Listed below are the density, effective electron mass and effective hole mass of 9 crystals that contain carbon, as calculated using LDA and the VASP code.

| crystal | density (g/cm³) | electron mass (mₑ) | hole mass (mₑ) |
|---|---|---|---|
| Si7SnC8 (F-43m) | 3.94 | 0.38 | 0.65 |
| SiC (P6_3mc) | 3.26 | 0.36 | 0.64 |
| Si7GeC8 (P3m1) | 3.65 | 0.41 | 0.64 |
| Al2CS (R3m) | 2.70 | 0.32 | 0.50 |
| GeC7 (Cm) | 4.60 | 0.41 | 0.57 |
| MgZn3C4N8 (R-3m) | 3.87 | 0.65 | 0.72 |
| Al4C3 (R-3m) | 3.03 | 0.35 | 0.77 |
| Si5SnC6 (P3m1) | 4.14 | 0.45 | 0.62 |
| NbBiC2 (P6_3mc) | 7.37 | 0.45 | 0.37 |

The effective electron mass tends to be larger where the density is higher, although the trend is not strict. An exception is GeC7: its density (4.60 g/cm³) is higher than that of MgZn3C4N8 (3.87 g/cm³), yet its effective electron mass (0.41 mₑ) is smaller than that of MgZn3C4N8 (0.65 mₑ). Despite a similar density, 3.94 g/cm³ for Si7SnC8 and 3.87 g/cm³ for MgZn3C4N8, the two crystals differ considerably in effective electron mass: 0.38 mₑ and 0.65 mₑ.